The lattice parameter a, density and formation energy shown below were not measured but calculated, with WC in SIESTA, for 12 crystals of the Cu3Au type. One column needs no calculation at all: the mean atomic mass comes straight from the formula of each crystal.

| crystal | mean atomic mass (u) | a (Å) | density (g/cm³) | formation energy (eV/atom) |
|---|---|---|---|---|
| PdPt3 | 172.91 | 3.910 | 19.215 | −0.02 |
| AgW3 | 164.85 | 3.982 | 17.336 | 0.51 |
| Ni3Au | 93.26 | 3.646 | 12.778 | 0.14 |
| LaPb3 | 190.13 | 4.908 | 10.679 | −0.48 |
| AgMo3 | 98.93 | 3.962 | 10.566 | 0.40 |
| FeCo3 | 58.16 | 3.503 | 8.988 | 0.02 |
| MnZn3 | 62.77 | 3.739 | 7.978 | −0.05 |
| LaIn3 | 120.84 | 4.722 | 7.624 | −0.50 |
| TiZn3 | 61.00 | 3.840 | 7.156 | −0.20 |
| BaIn3 | 120.45 | 4.941 | 6.633 | −0.34 |
| SrIn3 | 108.02 | 4.789 | 6.534 | −0.38 |
| CaIn3 | 96.13 | 4.657 | 6.323 | −0.38 |

There is a clear trend between the lattice parameter a and the mean atomic mass. On the whole, the crystals with a larger lattice parameter a also show a higher mean atomic mass. We should not expect the rule to hold for every pair. For SrIn3 and PdPt3, the lattice parameter a values are 4.789 Å and 3.910 Å, so SrIn3 has the larger one, but the mean atomic mass values are 108.02 u and 172.91 u, and the mean atomic mass of SrIn3 is lower. If we sort the table by lattice parameter a, BaIn3 comes out on top with 4.941 Å, and FeCo3 sits at the bottom with 3.503 Å. Two crystals can be alike in one property and quite different in another. AgW3 and AgMo3 have nearly the same lattice parameter a, 3.982 Å and 3.962 Å, but their mean atomic mass differs clearly, at 164.85 u and 98.93 u. Among the crystals listed, 4 contain indium. Their lattice parameter a averages 4.777 Å, compared with 3.936 Å for the others.